This table holds the calculated band gap, effective hole mass and effective electron mass of 15 crystals that contain selenium. The calculations were done in SIESTA 5.4.2 at the LDA level. The crystal structures had been relaxed with PBE before these calculations. Keep in mind that the mean atomic mass comes from the chemical formula, not from the calculations.

```
crystal,structure,band gap (eV),mean atomic mass (u),hole mass (mₑ),electron mass (mₑ)
Rb4SeS4,P-43m,1.395,61.0,6.7,2.1
Sc2ZnSe4,I-42m,2.034,67.3,2.1,1.4
ZrSeS,I2_12_12_1,1.698,67.4,1.4,1.0
Mg2Pb2TeSe3,P3m1,1.456,103.4,1.0,0.6
Y2ZnSe4,I-42m,1.422,79.9,0.9,0.8
Pb8Te3Se4S,P3m1,0.919,149.3,0.8,0.4
NaLiSe,half-Heusler,2.387,36.3,0.7,0.2
NaGaSe2,I4/mcm,1.530,62.7,0.6,0.3
Al2CdSe4,spinel,1.157,68.9,0.6,0.1
Zn3Cd2SeS4,R3m,1.176,62.8,0.3,0.1
In4Te2SeS,Cm,0.452,103.2,0.3,0.8
Y2CdSe4,spinel,0.468,86.6,0.3,0.1
ZnCdSeS,P3m1,0.608,72.2,0.3,0.1
ZnGa2Se4,I-42m,0.846,74.4,0.2,0.1
MnCd2SeS2,P3m1,0.319,70.5,0.2,0.1
```

Crystals with a larger band gap mostly have a larger effective hole mass as well. An exception: NaLiSe has a band gap of 2.387 eV and Rb4SeS4 one of 1.395 eV, so the band gap of NaLiSe is larger. Even so, the effective hole mass of NaLiSe (0.7 mₑ) is smaller than that of Rb4SeS4 (6.7 mₑ).

The band gaps here come from LDA, which usually gives values below the measured ones.